Using the unnamed code with HSE06, I obtained band gaps for 20 crystals that contain oxygen. These are listed in the table. All structures used here had first been relaxed with PBEsol. Unlike the other values, the mean atomic mass follows from the formula alone.

```
crystal              mean atomic mass (u)  band gap (eV)
Ba4Zr3HfO12 (Im-3m)                  59.7          4.833
ZrHfGe2O8 (C222)                     45.2          4.752
ZrHf2TiO8 (Pm)                       52.0          4.710
Na8Ti3SnO12 (C2)                     26.6          4.676
Na8TiSn3O12 (C2)                     32.5          4.494
SrSc2HfO6 (R32)                      45.2          4.470
BaScIO2 (Cmcm)                       68.2          4.162
CsCuH2O2 (C2)                        38.4          4.117
Ba2TiSnO6 (Pmm2)                     53.7          3.790
MgZnO2 (Cmmm)                        30.4          3.730
ScTaPb2O6 (Pmm2)                     73.6          3.656
ZrHfTi2O8 (Pmm2)                     41.1          3.588
Ba2CaTi3O9 (Cmmm)                    40.2          3.291
La3Gd3Ga2O10 (Fmm2)                  66.0          1.407
WO2 (rutile)                         71.9          0.000
Zn2SnO3 (P3m1)                       49.6          0.000
La2AlFeO6 (P4/mmm)                   45.7          0.000
NbVO4 (Cmmm)                         34.6          0.000
NbRu2PbO6 (P4/mmm)                   59.8          0.000
SrFeO2 (P4/mmm)                      43.9          0.000
```

I see no clear relation between the band gap and the mean atomic mass in this table. Averaged over the 5 crystals that contain hafnium, the band gap is 4.471 eV, against 2.222 eV for the remaining ones. A pair with similar band gap but distinct mean atomic mass is ScTaPb2O6 (3.656 eV, 73.6 u) and ZrHfTi2O8 (3.588 eV, 41.1 u).